We consider 7 crystals of space group R-3. Their elastic constant C13, linear thermal expansion coefficient at 300 K and band gap were computed in Quantum ESPRESSO at the PBEsol level and are listed below.

| crystal | C13 (GPa) | linear thermal expansion at 300 K (×10⁻⁶/K) | band gap (eV) |
|---|---|---|---|
| ZnSiO3 | 99.30 | 8 | 3.88 |
| ZrCdO3 | 95.38 | 8 | 3.12 |
| MgSiO3 | 77.80 | 7 | 6.03 |
| MgCdC2O6 | 70.50 | 10 | 3.69 |
| MgSiS3 | 43.58 | 10 | 1.51 |
| CdPtF6 | 28.78 | 16 | 2.19 |
| CdSnF6 | 16.29 | 30 | 3.91 |

The linear thermal expansion coefficient at 300 K spans a range from 7 ×10⁻⁶/K for MgSiO3 to 30 ×10⁻⁶/K for CdSnF6. Crystals with a larger linear thermal expansion coefficient at 300 K tend to have a lower elastic constant C13. The rule is not strict. ZnSiO3 is an exception. Its linear thermal expansion coefficient at 300 K is larger than that of MgSiO3 (8 ×10⁻⁶/K against 7 ×10⁻⁶/K). Yet its elastic constant C13, 99.30 GPa, is higher than that of MgSiO3, 77.80 GPa. The mean linear thermal expansion coefficient at 300 K is 8 ×10⁻⁶/K among the 4 crystals that contain oxygen. It is 19 ×10⁻⁶/K among all other entries.